We ran HSE06 calculations in VASP on 7 films with (110) faces, and the table shows the resulting electron affinity, band gap and ionisation energy. Structure relaxation was done separately with PBE before the calculations shown here.

\begin{tabular}{lrrrrr}
\hline
crystal & crystal structure & film & electron affinity (eV) & band gap (eV) & ionisation energy (eV) \\
\hline
CaSe(110) & rock salt & 6.3 Å & 2.541 & 1.978 & 4.519 \\
AlSb(110) & zinc blende & 15.4 Å & 4.029 & 1.234 & 5.263 \\
AlAs(110) & zinc blende & 8.1 Å & 3.972 & 1.874 & 5.846 \\
GaP(110) & zinc blende & 5.8 Å & 4.724 & 1.121 & 5.846 \\
Mg3ZnO4(110) & P4/mmm & 6.4 Å & 2.145 & 3.785 & 5.930 \\
CuInS2(110) & I-42d & 5.9 Å & 3.985 & 1.976 & 5.961 \\
SiS2(110) & – & 14 Å, S at the surface & 3.977 & 3.539 & 7.516 \\
\hline
\end{tabular}

The electron affinity ranges from 2.145 eV for Mg3ZnO4(110) up to 4.724 eV for GaP(110). The band gap and the electron affinity broadly move in opposite directions here, with a larger band gap typically paired with a smaller electron affinity.

The tendency does not hold for CuInS2(110) and AlAs(110). Although the band gap of CuInS2(110) is larger (1.976 eV against 1.874 eV), its electron affinity is larger than that of AlAs(110) (3.985 eV against 3.972 eV). CaSe(110) and CuInS2(110) match closely in band gap (1.978 eV versus 1.976 eV) but are well apart in electron affinity, where CaSe(110) has 2.541 eV and CuInS2(110) has 3.985 eV.